### Calculated values of mean nearest-neighbour distance, density and formation energy for crystals that contain tantalum

For 12 crystals that contain tantalum, the mean nearest-neighbour distance, density and formation energy were calculated with PBE using VASP. The results are given in the table below. The mean atomic mass in the table was obtained from the chemical formula and was not a result of the calculations. With PBE, volumes usually come out slightly above measured values, and densities correspondingly slightly below.

```
crystal,mean nearest-neighbour distance (Å),density (g/cm³),formation energy (eV/atom),mean atomic mass (u)
TaWSi2 (P-6m2),2.565,11.2,-0.170,105
Ta2NbCo12Mo (Imm2),2.480,11.0,-0.180,79
TaNbN2 (P321),2.096,10.7,-1.129,75
TaWO4 (Cmmm),2.012,10.2,-2.188,71
TaAs2 (C2/m),2.625,10.0,-0.465,110
TiTaN2 (P-6),2.069,9.7,-1.322,64
Zr2HfTaGe4 (Pmmm),2.727,9.3,-0.426,104
ZrTaC2 (P-4m2),2.121,8.1,-0.248,74
TaAlO4 (P-1),1.857,6.3,-2.943,45
Na2TaNbAs4 (C2/m),2.720,6.1,-0.414,77
K2TaNbO6 (P-31c),2.138,4.7,-2.597,45
TaSbSe5 (P2/m),2.566,4.3,-0.224,100
```

In most cases, a higher mean atomic mass was accompanied by a higher formation energy. Compared with Ta2NbCo12Mo, TaAs2 had a higher mean atomic mass (110 u against 79 u) but a lower formation energy (-0.465 eV/atom against -0.180 eV/atom), contrary to the trend. The mean formation energy was -2.576 eV/atom among the 3 crystals that contain oxygen and -0.509 eV/atom among those that did not. The highest formation energy in the set belonged to TaWSi2, at -0.170 eV/atom, while TaAlO4 had the lowest formation energy, at -2.943 eV/atom.